Computed values of surface energy and ionisation energy for films with (100) faces that contain sulfur

Listed below are 10 films with (100) faces that contain sulfur with their surface energy and ionisation energy, as computed with PBE in Quantum ESPRESSO.

```
crystal       crystal structure    film  surface energy (J/m²)  ionisation energy (eV)
MnCdS2(100)              Pmn2_1   4.1 Å                   0.33                    5.10
In2TeS(100)              Pmn2_1   8.5 Å                   0.33                    5.31
Pb6SeS5(100)               C2/m  12.8 Å                   0.29                    4.53
Rb2S3(100)               Cmc2_1   3.8 Å                   0.22                    4.48
ZrSO(100)                P4/nmm  14.4 Å                   0.71                    5.89
Pb5SeS4(100)               Immm   4.3 Å                   0.17                    4.76
CdHgS2(100)              Pmn2_1   6.3 Å                   0.24                    5.92
LaCuSO(100)              P4/nmm   6.0 Å                   0.74                    3.64
K2S3(100)                Cmc2_1  11.0 Å                   0.23                    4.70
Pb3SeS2(100)               C2/m   6.4 Å                   0.46                    4.40
```

In this table the surface energy and the ionisation energy show no clear relation. LaCuSO(100) has the highest surface energy in the table, 0.74 J/m². The lowest value, 0.17 J/m², belongs to Pb5SeS4(100).